Values of band gap and net spin moment per atom for 8 crystals of space group R3m are given below. They were computed with CP2K using LDA. All structures had been relaxed beforehand using PBE. Mean atomic mass is derived from the formula, not from the calculations.

```
crystal,mean atomic mass (u),band gap (eV),net moment per atom (μB)
FeAsO3,35.75,1.0,0.0
GaInCuO4,44.58,0.0,0.1
ZnNiIN,66.25,0.0,0.4
GaFeAs2O6,37.14,0.7,0.5
CrAgS2,56.00,0.5,0.8
Mn2SbAsO6,40.26,0.0,0.8
MnCdTe2,105.64,0.5,1.2
Fe3PO7,28.23,0.4,1.4
```

In this table, net spin moment per atom does not follow band gap in any clear way. Of all entries, Fe3PO7 has the largest net spin moment per atom, at 1.4 μB, and FeAsO3 the smallest, at 0.0 μB.